Calculated density of states near the Fermi level and Fermi velocity of crystals that contain phosphorus

The table below lists the density of states near the Fermi level and Fermi velocity of 10 crystals that contain phosphorus, calculated with WC in Elk 10.4.9. The structures themselves were relaxed with PBEsol, not with the method used for the values. Mean atomic masses were taken from the formulas, not from the calculations.

```
crystal,structure,DOS within 0.2 eV of the Fermi level (states/eV per atom),mean Fermi velocity (×10⁵ m/s),mean atomic mass (u)
AlP,WC type,0.31,11.4,29
AlP,rock salt,0.33,6.5,29
AlP,NiAs type,0.17,5.8,29
NbP,WC type,0.26,3.1,62
MoP,WC type,0.39,6.3,63
HfMoPC,P3m1,0.44,3.2,79
WP,zinc blende,1.41,3.4,107
WP,WC type,0.38,6.9,107
WP,NiAs type,0.37,6.9,107
WP,wurtzite,0.64,4.7,107
```

In most cases a crystal with a higher density of states near the Fermi level than another also has a higher mean atomic mass. One pair that goes against it is HfMoPC (density of states near the Fermi level 0.44 states/eV per atom, mean atomic mass 79 u) and WP (NiAs type) (density of states near the Fermi level 0.37 states/eV per atom, mean atomic mass 107 u). HfMoPC has the higher density of states near the Fermi level, yet its mean atomic mass is lower. The same happens with AlP (rock salt) and NbP: the density of states near the Fermi level of AlP (rock salt) is higher (0.33 states/eV per atom against 0.26 states/eV per atom), but its mean atomic mass of 29 u is lower than the 62 u of NbP. Take the 4 crystals that contain tungsten. Their mean density of states near the Fermi level is 0.70 states/eV per atom, against 0.32 states/eV per atom for the others.